The table below gives the density of states near the Fermi level and distance to the site's neighbours of 7 point defects in crystals that contain lead, all calculated with LDA in CP2K.

```
crystal    crystal structure                            defect  DOS within 0.4 eV of the Fermi level (states/eV per atom)  mean distance to neighbours (Å)
Si3Sn2Pb3               P3m1                           8.33% P                                                      0.161                             2.63
Si3Pb3N8                  C2                           12.5% S                                                      0.182                             2.23
SiPb3C2                    –  B-doped, sheet, cell of 24 atoms                                                      0.289                             2.29
Ga4SiPb                  R3m                          6.25% Sn                                                      0.408                             2.92
PbO2                    Pnma        Sn-doped, cell of 24 atoms                                                      0.424                             2.15
NaPb3             Cu3Au type                          8.33% In                                                      0.438                             3.33
Ti4ZnPbN2              P-6m2                           12.5% O                                                      0.567                             2.08
```

I can't see any clear relation between density of states near the Fermi level and distance to the site's neighbours in this table. If you take the 4 crystals that contain silicon, their mean density of states near the Fermi level comes to 0.260 states/eV per atom, against 0.476 states/eV per atom for the remainder.